The table covers 9 point defects in crystals that contain molybdenum. Its columns give the defect formation energy and gap between filled and empty levels, computed with r2SCAN+D3(BJ) in the unnamed plane-wave code.

<table>
<tr><th>crystal</th><th>crystal structure</th><th>defect</th><th>defect formation energy (eV)</th><th>gap between filled and empty levels (eV)</th></tr>
<tr><td>WMoS4</td><td>P-3m1</td><td>W vacancy, cell of 47 atoms</td><td>6.64</td><td>0.0</td></tr>
<tr><td>W2MoSeS5</td><td>–</td><td>S-on-W antisite (next to 5 S and 1 Se), sheet, cell of 27 atoms</td><td>5.92</td><td>0.4</td></tr>
<tr><td>MoSeS</td><td>Pnma</td><td>Mo vacancy, cell of 23 atoms</td><td>5.78</td><td>0.1</td></tr>
<tr><td>WMo3S8</td><td>Imm2</td><td>S vacancy (site 4 of 4), cell of 23 atoms</td><td>3.54</td><td>0.4</td></tr>
<tr><td>Mo2SBr2</td><td>Cmcm</td><td>S interstitial, cell of 31 atoms</td><td>1.06</td><td>1.2</td></tr>
<tr><td>WMo3Se8</td><td>P-6m2</td><td>W-on-Mo antisite (site 1 of 2), cell of 48 atoms</td><td>0.38</td><td>1.0</td></tr>
<tr><td>WMo2S6</td><td>–</td><td>Mo-on-W antisite, sheet, cell of 36 atoms</td><td>-0.19</td><td>1.7</td></tr>
<tr><td>W3MoS8</td><td>P-6m2</td><td>Mo-on-W antisite (site 2 of 2), cell of 48 atoms</td><td>-0.22</td><td>0.9</td></tr>
<tr><td>WMoSe2S2</td><td>P3m1</td><td>S-on-Se antisite (site 3 of 4), cell of 36 atoms</td><td>-0.62</td><td>0.6</td></tr>
</table>

Crystals with a larger gap between filled and empty levels tend to have a lower defect formation energy. The rule is not strict. The S interstitial in Mo2SBr2 is an exception. Its gap between filled and empty levels is larger than that of the S-on-Se antisite in WMoSe2S2 (1.2 eV against 0.6 eV). Yet its defect formation energy is higher: 1.06 eV against -0.62 eV.

The defect energies are for neutral defects. Atoms added or removed come from, or go to, the pure elements.